Using VASP 6.6.1 with PBEsol, the Fermi velocity and lattice parameter a were calculated for 10 crystals of the CsCl type, and the results are collected in the table below. The column with the mean atomic mass follows from the formula alone and is not a calculated result.

\begin{tabular}{lrrr}
\hline
crystal & mean Fermi velocity (×10⁵ m/s) & a (Å) & mean atomic mass (u) \\
\hline
CoB & 3.0 & 2.46 & 35 \\
NaZn & 9.7 & 3.54 & 44 \\
FeAg & 2.7 & 3.06 & 82 \\
SrIn & 7.5 & 4.01 & 101 \\
VPt & 3.1 & 3.08 & 123 \\
NbPt & 4.6 & 3.21 & 144 \\
ZrAu & 3.7 & 3.38 & 144 \\
AuMo & 3.5 & 3.19 & 146 \\
PdPt & 5.2 & 3.10 & 151 \\
TaPt & 4.6 & 3.21 & 188 \\
\hline
\end{tabular}

Crystals with a higher Fermi velocity mostly have a larger lattice parameter a as well, although this is a tendency and not a strict rule. An exception is PdPt: its Fermi velocity is higher than that of ZrAu (5.2 ×10⁵ m/s against 3.7 ×10⁵ m/s), yet its lattice parameter a is smaller (3.10 Å against 3.38 Å). The Fermi velocity ranges from 2.7 ×10⁵ m/s for FeAg up to 9.7 ×10⁵ m/s for NaZn.